### Table of longitudinal speed of sound, transverse speed of sound and density for crystals of space group Pmma

Consider 11 crystals of space group Pmma. For each of them, longitudinal speed of sound, transverse speed of sound and density were calculated with PBEsol, using VASP, and the results are collected in the table.

| crystal | longitudinal speed of sound (km/s) | transverse speed of sound (km/s) | density (g/cm³) |
|---|---|---|---|
| IrMo | 6.0 | 3.4 | 16.46 |
| CdAu | 3.2 | 1.3 | 14.08 |
| FeNi2Pt | 5.4 | 2.8 | 12.78 |
| CaPbO2 | 3.5 | 1.6 | 7.29 |
| OsRe | 5.9 | 3.4 | 22.01 |
| CoW | 5.3 | 2.6 | 15.87 |
| PtMo | 5.6 | 3.1 | 16.24 |
| Nb3V | 5.3 | 2.1 | 8.34 |
| MgZn | 4.4 | 2.1 | 4.34 |
| ZnCdSnO4 | 5.7 | 2.7 | 6.64 |
| SiGe | 6.3 | 3.8 | 3.93 |

The density ranges from 3.93 g/cm³ for SiGe up to 22.01 g/cm³ for OsRe. If the crystals are sorted by density, the transverse speed of sound column does not follow in any clear way.